## Computed elastic constant C13, mean nearest-neighbour distance and maximum zone-centre phonon frequency without LO shift of crystals of space group R-3

This entry records elastic constant C13, mean nearest-neighbour distance and maximum zone-centre phonon frequency without LO shift of 13 crystals of space group R-3. The values were calculated with SevenNet-0, using SevenNet.

| crystal | C13 (GPa) | mean nearest-neighbour distance (Å) | max. phonon at Γ, no LO shift (cm⁻¹) |
|---|---|---|---|
| Zr3Au4 | 118 | 2.81 | 155.6 |
| NbGa10Mo | 103 | 2.76 | 196.2 |
| NbCo10Mo | 132 | 2.50 | 256.4 |
| ZrZnO3 | 101 | 2.06 | 624.5 |
| TlAgGe2O6 | 30 | 2.03 | 570.8 |
| Li2TaSbO6 | 95 | 2.00 | 816.1 |
| YAlO3 | 97 | 1.99 | 655.2 |
| Li2IrOsO6 | 109 | 1.95 | 668.5 |
| Li2NbVO6 | 81 | 1.93 | 814.4 |
| CaHgC2O6 | 59 | 1.52 | 1361.7 |
| CuBiC2O6 | 54 | 1.50 | 1340.0 |
| CuSbC2O6 | 62 | 1.50 | 1329.9 |
| CuAsC2O6 | 63 | 1.48 | 1302.9 |

Of the crystals listed, NbCo10Mo had the highest elastic constant C13, 132 GPa, and TlAgGe2O6 the lowest elastic constant C13, 30 GPa. A tendency showed between elastic constant C13 and maximum zone-centre phonon frequency without LO shift: as one rose, the other mostly fell. Against this tendency, Li2TaSbO6 had a higher elastic constant C13 than TlAgGe2O6 (95 GPa and 30 GPa) but a higher maximum zone-centre phonon frequency without LO shift (816.1 cm⁻¹ and 570.8 cm⁻¹). Of the crystals listed, 10 contain oxygen. Their mean elastic constant C13 was 75 GPa, that of the others 118 GPa. Going down the group in CuAsC2O6 63 GPa, CuSbC2O6 62 GPa, CuBiC2O6 54 GPa, the elastic constant C13 decreased at every step.